# The maximum atomic spin moment and density of states near the Fermi level of films with (10-10) faces

Listed below are 10 films with (10-10) faces with their maximum atomic spin moment and density of states near the Fermi level, each worked out in SIESTA 5.4.2 with LDA.

| crystal | crystal structure | film | max. spin moment of an atom (μB) | DOS within 0.2 eV of the Fermi level (states/eV per atom) |
|---|---|---|---|---|
| VP(10-10) | NiAs type | 10.9 Å | 0.00 | 0.8 |
| NiPd(10-10) | R-3m | 3.8 Å | 0.92 | 1.8 |
| CrPtSbP(10-10) | – | 7 Å, P at the surface | 3.00 | 0.6 |
| CrPtSbAs(10-10) | – | 7 Å, As at the surface | 3.10 | 0.5 |
| CrPtSb2(10-10) | – | 7 Å, Sb at the surface | 3.11 | 0.5 |
| CrPtBiSb(10-10) | – | 7 Å, Bi at the surface | 3.13 | 0.5 |
| MnPdGe(10-10) | P-62m | 10.0 Å | 3.39 | 0.5 |
| CrTe(10-10) | – | 10 Å, Te at the surface | 3.58 | 0.6 |
| Cr3Te2S(10-10) | – | 10 Å, S at the surface | 3.62 | 0.7 |
| Cr3Te2Se(10-10) | – | 10 Å, Se at the surface | 3.64 | 0.7 |

In this table, the maximum atomic spin moment and the density of states near the Fermi level show no clear relation to each other.